## The defect formation energy, outward shift of the neighbours and maximum shift of a host atom of point defects in crystals that contain lithium

Calculations with PET-OMat-S, performed in UPET, provide the defect formation energy, outward shift of the neighbours and maximum shift of a host atom of 15 point defects in crystals that contain lithium, which are shown in the table.

| crystal | crystal structure | defect | defect formation energy (eV) | mean outward shift of neighbours (Å) | max. shift of a host atom (Å) |
|---|---|---|---|---|---|
| NaLiNb2O6 | R3 | Li-on-Nb antisite (site 2 of 2), cell of 40 atoms | 10.950 | 0.30 | 0.67 |
| LiInSnO4 | Pmc2_1 | In vacancy, cell of 27 atoms | 8.350 | 0.21 | 1.62 |
| Li6VCl8 | Fm-3m | Li vacancy, cell of 29 atoms | 1.951 | 0.08 | 0.13 |
| Li2BrCl | R-3m | Br-on-Cl antisite, cell of 28 atoms | 0.616 | 0.08 | 0.08 |
| NaLiTa2O4 | P-3m1 | Na-on-Li antisite, −0.8% biaxial strain in the (0001) plane, cell of 32 atoms | 1.040 | 0.07 | 0.08 |
| LiMnPd2 | Heusler | Mn-on-Pd antisite, cell of 32 atoms | 1.727 | 0.07 | 0.07 |
| KNaLi2Se2 | P4mm | Se vacancy (site 2 of 2), cell of 23 atoms | 4.189 | 0.04 | 0.16 |
| LiAl2Rh | I4/mmm | Al-on-Li antisite, +2% biaxial strain in the (001) plane, cell of 32 atoms | 0.795 | 0.02 | 0.10 |
| Li2TaNbO6 | R3 | Nb-on-Ta antisite, cell of 40 atoms | 1.143 | 0.01 | 0.03 |
| Li2NbSbO6 | R-3 | Nb-on-Sb antisite, cell of 40 atoms | −3.941 | 0.00 | 0.02 |
| LiAlAg2 | Heusler | Al vacancy, cell of 31 atoms | 1.421 | −0.01 | 0.02 |
| Li2ZnCdP2 | R3m | P vacancy (next to 1 Cd, 4 Li and 3 Zn), cell of 23 atoms | 2.530 | −0.02 | 0.37 |
| LiBr | wurtzite | Li vacancy, cell of 35 atoms | 3.350 | −0.03 | 0.11 |
| Li6BrClO2 | P4/mmm | Cl-on-Br antisite, cell of 40 atoms | −0.666 | −0.03 | 0.04 |
| Li2HgI4 | P-42m | Hg vacancy, cell of 27 atoms | 2.302 | −0.47 | 0.75 |

In this set, the Li-on-Nb antisite in NaLiNb2O6 stands at the top in outward shift of the neighbours, with 0.30 Å, and the Hg vacancy in Li2HgI4 at the bottom, with −0.47 Å. Knowing the defect formation energy of a crystal in this table does not allow a reliable guess at its outward shift of the neighbours. The defect energies are for neutral defects, with atoms exchanged with the pure elements.